The effective electron mass and band gap given here for 7 sheets that contain oxygen come from LDA calculations in CP2K 2026.2.

```
crystal           form  electron mass (mₑ)  band gap (eV)
SnO2          3 layers                0.27          1.829
TiGeO3    single layer                2.40          1.647
Ge3Sb2O9      2 layers                1.97          3.462
BiClO     single layer                0.27          2.526
MgSnO2    single layer                0.72          1.966
MoO3      single layer                0.45          1.204
PbO           2 layers                0.32          2.260
```

The band gap shows no clear dependence on the effective electron mass in these data.